Calculated band gap, ionisation energy and electron affinity are given for 6 films that contain cadmium. The calculations used PBE and were run in SIESTA. The crystal structures had been relaxed with LDA before these calculations.

<table>
<tr><th>crystal</th><th>crystal structure</th><th>film</th><th>band gap (eV)</th><th>ionisation energy (eV)</th><th>electron affinity (eV)</th></tr>
<tr><td>MgCdTe2(11-20)</td><td>P3m1</td><td>9.1 Å</td><td>2.401</td><td>5.612</td><td>3.2</td></tr>
<tr><td>ZnCdSe2(11-20)</td><td>P3m1</td><td>6.1 Å</td><td>2.322</td><td>5.870</td><td>3.5</td></tr>
<tr><td>ScInCdO4(11-20)</td><td>R3m</td><td>3.4 Å</td><td>2.138</td><td>5.698</td><td>3.6</td></tr>
<tr><td>CdSnO3(0001)</td><td>R-3</td><td>9.9 Å</td><td>1.850</td><td>6.231</td><td>4.4</td></tr>
<tr><td>Zn2CdHg2Te5(010)</td><td>Cm</td><td>6.6 Å</td><td>1.655</td><td>4.936</td><td>3.3</td></tr>
<tr><td>CdO(10-10)</td><td>wurtzite</td><td>15.5 Å</td><td>0.223</td><td>5.442</td><td>5.2</td></tr>
</table>

Of the crystals listed, MgCdTe2(11-20) has the largest band gap, at 2.401 eV, and CdO(10-10) the smallest, at 0.223 eV. The electron affinity and the band gap broadly move in opposite directions: a larger electron affinity usually comes with a smaller band gap. ScInCdO4(11-20) and Zn2CdHg2Te5(010) do not follow this tendency. ScInCdO4(11-20) has the larger electron affinity (3.6 eV against 3.3 eV), but its band gap (2.138 eV) is larger than that of Zn2CdHg2Te5(010) (1.655 eV).